## Values of electron affinity and minimum direct gap in films with (110) faces

We computed the electron affinity and minimum direct gap of 13 films with (110) faces at the HSE06@PBE level in GPAW, and the table gathers the values. Structural relaxation was carried out separately, with PBEsol, ahead of these calculations.

```
crystal	crystal structure	film	electron affinity (eV)	minimum direct gap (eV)
Si(110)	diamond	9.6 Å, H-capped	3.4	1.68
RuS2(110)	Pa-3	7.9 Å	4.6	0.62
NaAgCl2(110)	P4/mmm	8.3 Å	3.2	4.55
YN(110)	rock salt	6.9 Å	1.6	1.89
KF(110)	rock salt	15.0 Å	0.8	6.67
AlSb(110)	–	9 Å, Sb at the surface	3.9	1.80
ZnS(110)	zinc blende	3.8 Å	2.9	3.99
MgS(110)	rock salt	20.1 Å	2.9	2.81
HfGeTe4(110)	Cmc2_1	11.5 Å	3.9	1.13
RbCl(110)	CsCl type	11.0 Å	1.0	5.54
HfNF(110)	half-Heusler	9.1 Å	1.5	4.51
ZnSe2(110)	Pa-3	6.6 Å	3.9	1.64
Ge2SnPb3Te6(110)	–	10 Å, Ge at the surface	4.0	0.74
```

The electron affinity is largest for RuS2(110) (4.6 eV) and smallest for KF(110) (0.8 eV). The minimum direct gap and the electron affinity largely run against each other here: a larger minimum direct gap usually comes with a smaller electron affinity. NaAgCl2(110) and YN(110) run against this pattern. NaAgCl2(110) has the larger minimum direct gap (4.55 eV vs. 1.89 eV), and still its electron affinity, 3.2 eV, is larger than the 1.6 eV found for YN(110). Although their minimum direct gap is nearly identical, 4.55 eV for NaAgCl2(110) and 4.51 eV for HfNF(110), the two differ clearly in electron affinity, with 3.2 eV and 1.5 eV.